Surface energy, minimum direct gap, mean nearest-neighbour distance and ionisation energy of films that contain magnesium

11 films that contain magnesium. Columns: surface energy, minimum direct gap, mean nearest-neighbour distance and ionisation energy. Values calculated with r2SCAN, run in the unnamed plane-wave code.

| crystal | crystal structure | film | surface energy (J/m²) | minimum direct gap (eV) | mean nearest-neighbour distance (Å) | ionisation energy (eV) |
|---|---|---|---|---|---|---|
| MgO(11-20) | wurtzite | 5.0 Å | 1.57 | 3.38 | 1.9177 | 5.6 |
| MgTiO3(0001) | R-3 | 9.2 Å | 1.21 | 4.14 | 1.8863 | 6.0 |
| MgNiO3(0001) | R-3 | 9.0 Å | 0.91 | 1.79 | 1.8773 | 8.1 |
| SrMg2As2(11-20) | P-3m1 | 8.8 Å | 0.86 | 1.70 | 2.7173 | 4.4 |
| MgCd2O3(11-20) | P3m1 | 3.5 Å | 0.84 | 2.16 | 1.9603 | 5.7 |
| BaMg2As2(11-20) | P-3m1 | 11.2 Å | 0.76 | 1.55 | 2.7704 | 4.1 |
| MgGeP2(010) | Pna2_1 | 16.3 Å | 0.70 | 1.89 | 2.3497 | 5.6 |
| Sr2MgSb2(010) | Cmc2_1 | 8.8 Å | 0.65 | 1.20 | 3.0129 | 3.2 |
| Mg4Se3S(11-20) | P-6m2 | 4.5 Å | 0.47 | 3.23 | 2.5046 | 6.1 |
| MgCdSeS(11-20) | P3m1 | 12.5 Å | 0.46 | 2.64 | 2.4729 | 6.5 |
| MgZn2Te3(100) | Imm2 | 10.9 Å | 0.33 | 2.50 | 2.6380 | 5.6 |

In most rows a larger mean nearest-neighbour distance goes with a lower ionisation energy. Counterexample: mean nearest-neighbour distance of Mg4Se3S(11-20) is larger than that of MgO(11-20) (2.5046 Å, 1.9177 Å), yet the ionisation energy of Mg4Se3S(11-20) is higher (6.1 eV, 5.6 eV). Pair MgTiO3(0001)/MgNiO3(0001). Mean nearest-neighbour distance: 1.8863 Å/1.8773 Å, nearly equal. Ionisation energy: 6.0 eV/8.1 eV, clearly apart. Of all entries, Sr2MgSb2(010) has the largest mean nearest-neighbour distance and MgNiO3(0001) the smallest (3.0129 Å and 1.8773 Å).